### Defect formation energy, maximum shift of a host atom and outward shift of the neighbours across point defects in crystals that contain gold

Below you'll find defect formation energy, maximum shift of a host atom and outward shift of the neighbours for 18 point defects in crystals that contain gold. These are calculated values. I used UPET with PET-OMAD-S.

```
crystal     crystal structure                                                                  defect  defect formation energy (eV)  max. shift of a host atom (Å)  mean outward shift of neighbours (Å)
Al5AuW2                P4/mmm              Al-on-W antisite (next to 8 Al and 4 Au), cell of 32 atoms                        -0.417                            0.1                                  0.01
RbIn2Au4               I4/mcm                                     In-on-Au antisite, cell of 28 atoms                         0.112                            0.2                                  0.03
CuAgAu3Sn3                 Pm                              Au vacancy (site 2 of 3), cell of 31 atoms                         0.563                            0.2                                 -0.16
Zr2Al3Au                 R-3m                                     Al-on-Au antisite, cell of 48 atoms                         0.630                            0.0                                  0.03
Au2Bi             cubic Laves                                     Bi-on-Au antisite, cell of 24 atoms                         0.663                            0.1                                  0.07
Ag2Au7                  P-31m                   Au vacancy (next to 2 Ag and 10 Au), cell of 26 atoms                         0.674                            0.1                                 -0.05
InAgAu3                  P3m1                                            Ag vacancy, cell of 29 atoms                         0.734                            0.2                                 -0.05
Cu3AuSn4                 P2/m                       Sn-on-Cu antisite (site 1 of 3), cell of 32 atoms                         0.793                            0.2                                  0.17
Ag3Au                  I4/mmm                              Ag vacancy (site 1 of 2), cell of 31 atoms                         0.937                            0.1                                 -0.04
Cu5AuSn2                 Amm2                       Sn-on-Cu antisite (site 3 of 3), cell of 32 atoms                         1.016                            0.5                                  0.10
AuPd2Te6                P-31m                                            Te vacancy, cell of 26 atoms                         1.265                            0.7                                  0.06
CuAu5Sn6                  R-3                                            Sn vacancy, cell of 23 atoms                         1.446                            0.1                                  0.01
ScAuGe                 P6_3mc                                     Ge-on-Au antisite, cell of 36 atoms                         1.626                            0.3                                 -0.05
Zr3Au                   Pm-3n                                     Au-on-Zr antisite, cell of 32 atoms                         1.750                            0.0                                 -0.01
AuPd3              Cu3Au type                                            Au vacancy, cell of 31 atoms                         1.771                            0.1                                 -0.05
TiAu                   P4/nmm                                            Au vacancy, cell of 31 atoms                         1.963                            0.1                                 -0.03
Hf2Au                  I4/mmm  Hf vacancy, −0.75% biaxial strain in the (001) plane, cell of 26 atoms                         2.861                            0.2                                 -0.01
LaCuAuGe2               I-4m2                                     Au-on-La antisite, cell of 25 atoms                         4.048                            0.4                                  0.00
```

Sorting by outward shift of the neighbours doesn't put the defect formation energies in any clear order. The Au vacancy in CuAgAu3Sn3 has the smallest outward shift of the neighbours here, -0.16 Å. At the other end is the Sn-on-Cu antisite in Cu3AuSn4, with 0.17 Å.

The defects are neutral. Their energies are for atoms exchanged with the pure elements.